The values below were calculated, not measured. They cover minimum direct gaps for 16 crystals that contain sulfur and were obtained with PW91 in VASP. The crystal structures had been relaxed with PBEsol beforehand. Unlike the other columns, the mean atomic mass followed directly from the formula.

\begin{tabular}{lrr}
\hline
crystal & minimum direct gap (eV) & mean atomic mass (u) \\
\hline
LiHS (Ama2) & 3.388 & 13.3 \\
Zn2InCuS4 (I-42m) & 0.890 & 54.7 \\
ScZn2CuS4 (I-42m) & 2.001 & 45.9 \\
ZnCd7S8 (P3m1) & 1.253 & 69.3 \\
CdPb2SeS2 (P-3m1) & 0.716 & 111.7 \\
Al2S3 (R-3c) & 2.774 & 30.0 \\
Cu2GeS3 (Cc) & 0.180 & 49.3 \\
Zn5CdTe5S (P3m1) & 0.320 & 92.4 \\
Pb3TeSeS (P3m1) & 0.418 & 143.4 \\
Cd4SiS6 (Cc) & 1.565 & 60.9 \\
MgS (rock salt) & 3.843 & 28.2 \\
Hg4SiS6 (Cc) & 0.446 & 93.0 \\
LiAgP2S6 (C2) & 1.535 & 36.9 \\
Zn2AlCuS4 (I-42m) & 1.799 & 43.7 \\
Zn4SiS6 (Cc) & 1.711 & 43.8 \\
LiTaS3 (Amm2) & 1.256 & 56.8 \\
\hline
\end{tabular}

A tendency showed between minimum direct gap and mean atomic mass: as one rose, the other mostly fell. Against this tendency, ZnCd7S8 had a larger minimum direct gap than Cu2GeS3 (1.253 eV and 0.180 eV) but a higher mean atomic mass (69.3 u and 49.3 u). With one element moving down its group, as in Zn4SiS6 1.711 eV, Cd4SiS6 1.565 eV, Hg4SiS6 0.446 eV, the minimum direct gap fell every time.